**Calculated Young's modulus and Poisson's ratio of crystals that contain platinum**

We calculated the Young's modulus and Poisson's ratio of 11 crystals that contain platinum using PET-OMat-S as implemented in UPET, and the results are collected in the following table.

```
crystal	Young's modulus (GPa)	Poisson's ratio
CoNiPtRu (Pmm2)	277	0.2740
Ca2VPtO6 (C2/m)	193	0.2883
NiPtAs4 (P2_1/c)	158	0.2906
Fe6CoPt (Amm2)	198	0.3033
MnNi2Pt (R-3m)	183	0.3033
Sr2PdPt3 (R-3m)	115	0.3146
Pt4Bi3Sb5 (R3)	101	0.3154
Al8Cd2NiPt (P2/m)	76	0.3408
CoPtSi2 (Pmm2)	179	0.3439
PdPtSiGe (P4mm)	118	0.3645
Al8Pt7Ru (Pm-3m)	99	0.4119
```

The highest Poisson's ratio in the table is found for Al8Pt7Ru, at 0.4119, and the lowest for CoNiPtRu, at 0.2740. In general, a higher Young's modulus goes along with a lower Poisson's ratio in this set. This trend does not hold for every pair, however. Of CoPtSi2 and Sr2PdPt3, CoPtSi2 has the higher Young's modulus (179 GPa against 115 GPa), yet its Poisson's ratio (0.3439) is higher than that of Sr2PdPt3 (0.3146).

These calculations do not establish that all of the crystals can be made. Some of them exist only on paper.